Using SIESTA 5.4.2 with revPBE, we obtained the ionisation energy, minimum direct gap and electron affinity of 9 films with (100) faces, listed in the table below. All crystals entered the calculations in structures previously relaxed with PBEsol.

```
crystal          crystal structure    film  ionisation energy (eV)  minimum direct gap (eV)  electron affinity (eV)
MgGeO3(100)                   C2/m  18.5 Å                     7.6                    3.091                    4.65
HfSiO4(100)                 P4/nbm  10.1 Å                     7.3                    4.076                    3.24
ZrO2(100)                   P2_1/c  15.2 Å                     6.9                    3.446                    3.45
InHO2(100)                  Pmn2_1   4.9 Å                     5.8                    1.582                    4.23
ZrTiO4(100)                   C2/m   5.1 Å                     5.4                    2.430                    3.10
Mg2CdO3(100)                  C2/m  13.2 Å                     4.4                    2.191                    2.53
NaLiAsPN4(100)                 I-4   4.9 Å                     4.1                    2.649                    1.61
In5Bi2P3(100)                I-4m2   8.8 Å                     4.1                    0.281                    3.79
Sc3AlIn2N6(100)               C2/m  14.3 Å                     3.6                    0.454                    3.10
```

The minimum direct gap spans from 0.281 eV for In5Bi2P3(100) to 4.076 eV for HfSiO4(100). The table shows a tendency for the minimum direct gap to rise along with the ionisation energy.

InHO2(100) and NaLiAsPN4(100) go against this tendency. InHO2(100) has the higher ionisation energy (5.8 eV against 4.1 eV), yet its minimum direct gap, 1.582 eV, is smaller than that of NaLiAsPN4(100), 2.649 eV. The 3 crystals that contain indium have a mean minimum direct gap of 0.772 eV, the others one of 2.981 eV.